### Calculated surface energy and mean nearest-neighbour distance of films that contain strontium

Listed here are 8 films that contain strontium with their surface energy and mean nearest-neighbour distance. I obtained every value from SevenNet-l3i5 calculations run in SevenNet.

```
crystal         crystal structure    film  surface energy (J/m²)  mean nearest-neighbour distance (Å)
Sr2TiSnO6(100)             P4/mbm   5.7 Å                    0.8                                 2.03
SrCu2O3(100)                 Pmmn   5.9 Å                    0.8                                 2.02
Sr2TiO4(001)               I4/mmm  12.5 Å                    0.6                                 2.15
SrAlGe(11-20)               P-6m2  12.9 Å                    0.6                                 2.78
SrSi(001)                    Cmcm  10.1 Å                    0.6                                 2.82
Sr2CrO4(001)               I4/mmm  18.8 Å                    0.5                                 2.12
Sr2NF(001)                  Fd-3m   5.3 Å                    0.4                                 2.52
SrCaPBr(110)               P4/mmm   6.1 Å                    0.3                                 2.94
```

As a rule, a higher surface energy goes with a smaller mean nearest-neighbour distance here, with some exceptions. The tendency does not hold for SrAlGe(11-20) and Sr2CrO4(001). Although SrAlGe(11-20) has the higher surface energy, 0.6 J/m² compared with 0.5 J/m², its mean nearest-neighbour distance of 2.78 Å is larger than the 2.12 Å of Sr2CrO4(001). There is a further exception in my results. For SrSi(001) I obtain a surface energy of 0.6 J/m² and a mean nearest-neighbour distance of 2.82 Å, whereas for Sr2NF(001) the values are 0.4 J/m² and 2.52 Å. So SrSi(001) has the higher surface energy, yet its mean nearest-neighbour distance is larger than that of Sr2NF(001). The mean nearest-neighbour distance ranges from 2.02 Å for SrCu2O3(100) to 2.94 Å for SrCaPBr(110).